The table covers 10 crystals that contain gallium. For each one it lists the maximum zone-centre phonon frequency without LO shift and elastic constant C13, as calculated in MACE with MACE-MPA-0.

| crystal | structure | max. phonon at Γ, no LO shift (cm⁻¹) | C13 (GPa) |
|---|---|---|---|
| LaAl2Ga5O12 | R3 | 728.82 | 102 |
| GaInBi2Se6 | P-6m2 | 204.97 | 36 |
| CaMn2Ga2 | I4/mmm | 209.92 | 59 |
| LiGaS2 | P3m1 | 439.73 | 24 |
| Sc3AlGaN5 | R3m | 662.12 | 89 |
| AlGa2AsN2 | P3m1 | 595.49 | 65 |
| Ga2In3N5 | R-3m | 517.56 | 97 |
| LuGaGe | P-6m2 | 268.01 | 50 |
| Ga2In5N7 | R3m | 634.14 | 71 |
| MgAl2Ga | I-4m2 | 238.30 | 44 |

You will see that elastic constant C13 and maximum zone-centre phonon frequency without LO shift tend to rise together: where the elastic constant C13 is higher, the maximum zone-centre phonon frequency without LO shift is mostly higher as well. The tendency does not hold everywhere. Take CaMn2Ga2 and LiGaS2: CaMn2Ga2 has the higher elastic constant C13, 59 GPa against 24 GPa, but its maximum zone-centre phonon frequency without LO shift of 209.92 cm⁻¹ is lower than the 439.73 cm⁻¹ of LiGaS2. Averaged over the 4 crystals that contain nitrogen, the maximum zone-centre phonon frequency without LO shift is 602.33 cm⁻¹, compared with 348.29 cm⁻¹ for the remaining ones. The highest maximum zone-centre phonon frequency without LO shift in the table belongs to LaAl2Ga5O12, at 728.82 cm⁻¹, and the lowest to GaInBi2Se6, at 204.97 cm⁻¹.